The table lists the distance to the site's neighbours, density of states near the Fermi level and substitution energy of 12 point defects in crystals that contain carbon. All values were calculated with r2SCAN in VASP.

| crystal | crystal structure | defect | mean distance to neighbours (Å) | DOS within 0.4 eV of the Fermi level (states/eV per atom) | substitution energy (eV) |
|---|---|---|---|---|---|
| TaNb5C6 | R32 | S-doped, cell of 24 atoms | 2.348 | 0.45 | 0.9 |
| ZrVC2 | R-3m | Ta-doped, cell of 28 atoms | 2.197 | 0.39 | -0.7 |
| Nb2C | Pnma | P-doped, cell of 24 atoms | 2.353 | 0.38 | 1.0 |
| HfTi2CN2 | P3m1 | Nb-doped, cell of 24 atoms | 2.228 | 0.36 | 1.2 |
| TaNbC2 | R-3m | W-doped, cell of 32 atoms | 2.221 | 0.33 | 1.9 |
| TaWSi2C4 | P3m1 | B-doped, cell of 32 atoms | 2.027 | 0.33 | 1.3 |
| Ta2C | CdI2 type | O-doped, cell of 27 atoms | 2.242 | 0.32 | -1.2 |
| ZrNbC2 | R-3m | W-doped, cell of 28 atoms | 2.224 | 0.29 | 1.5 |
| MgZrInC | P-6m2 | O-doped, cell of 32 atoms | 2.342 | 0.27 | -4.1 |
| Si5C | P-6m2 | Sb-doped, cell of 36 atoms | 2.511 | 0.15 | 1.6 |
| ZrHf2C3 | P-3m1 | P-doped, cell of 24 atoms | 2.466 | 0.15 | 0.5 |
| HfC | rock salt | N-doped, cell of 32 atoms | 2.321 | 0.12 | -2.3 |

In this table, the substitution energy says little about the distance to the site's neighbours. Defect energies refer to neutral defects. Any atom added or removed comes from or goes to its pure element.